## Crystals of four elements, effective electron mass, effective hole mass and mean nearest-neighbour distance

The table holds 15 crystals of four elements with their effective electron mass, effective hole mass and mean nearest-neighbour distance, all calculated with r2SCAN+D3(BJ)-ATM using the unnamed plane-wave code.

| crystal | structure | electron mass (mₑ) | hole mass (mₑ) | mean nearest-neighbour distance (Å) |
|---|---|---|---|---|
| AlGa5In2As8 | I-4m2 | 0.054 | 0.1 | 2.4773 |
| Si2GeSnO8 | Pm | 0.365 | 1.4 | 1.8249 |
| Li3Al2GaO6 | C2/m | 0.540 | 1.3 | 1.9557 |
| Zn2SiSnO6 | R3 | 0.276 | 2.4 | 1.8580 |
| NbReMoS6 | Cm | 0.823 | 0.9 | 2.3993 |
| CaAlAsO | P6_3mc | 0.322 | 0.3 | 2.0705 |
| YV2GaO8 | I-4 | 3.531 | 1.8 | 1.7971 |
| CaZnC2O6 | R-3 | 1.014 | 2.3 | 1.4733 |
| HfSi2GeO8 | Pm | 0.662 | 1.7 | 1.8291 |
| HfPtSe2S2 | P2/m | 0.422 | 0.6 | 2.4834 |
| CaAlNO | Pmc2_1 | 0.387 | 1.2 | 1.9350 |
| CaInAsO | P6_3mc | 0.177 | 0.3 | 2.2860 |
| Sc2AlGaN4 | Cm | 0.427 | 0.5 | 2.1031 |
| CaCdSn2P4 | I-4 | 0.142 | 0.3 | 2.5532 |
| Cd2AgCCl | Imma | 0.253 | 1.1 | 2.4308 |

The mean nearest-neighbour distance of CaCdSn2P4, 2.5532 Å, is the largest mean nearest-neighbour distance here, while that of CaZnC2O6, 1.4733 Å, is the smallest mean nearest-neighbour distance. As a rough rule, a larger effective hole mass comes with a smaller mean nearest-neighbour distance in these crystals. Cd2AgCCl and CaAlAsO do not fit the trend: effective hole mass 1.1 mₑ against 0.3 mₑ, yet mean nearest-neighbour distance 2.4308 Å against 2.0705 Å, so the mean nearest-neighbour distance of Cd2AgCCl is larger.

A caveat: calculations of this kind don't show which of these crystals can be made, and a few exist only in theory.